Calculated lattice parameter a, formation energy and density of crystals of space group Cmcm that contain germanium

This table holds calculated values for 6 crystals of space group Cmcm that contain germanium. It gives their lattice parameter a, formation energy and density. PET-MAD-S 1.6 in UPET 0.3.1 was used. The mean atomic mass comes from the formula, not from the calculations.

```
crystal     a (Å)  formation energy (eV/atom)  mean atomic mass (u)  density (g/cm³)
BaGe         5.07                     -0.7428                   105             5.27
HfTiCu2Ge2   5.24                     -0.5066                    83             9.08
ZrGe         3.84                     -0.8745                    82             7.18
YGe          4.30                     -0.9940                    81             5.87
Li2La2Ge3    4.52                     -0.8091                    73             5.54
ScGe         4.03                     -0.9008                    59             5.11
```

The lattice parameter a and the formation energy tend to rise together. A larger lattice parameter a mostly goes with a higher formation energy. One exception is YGe. It has a larger lattice parameter a than ZrGe (4.30 Å against 3.84 Å), but a lower formation energy (-0.9940 eV/atom against -0.8745 eV/atom).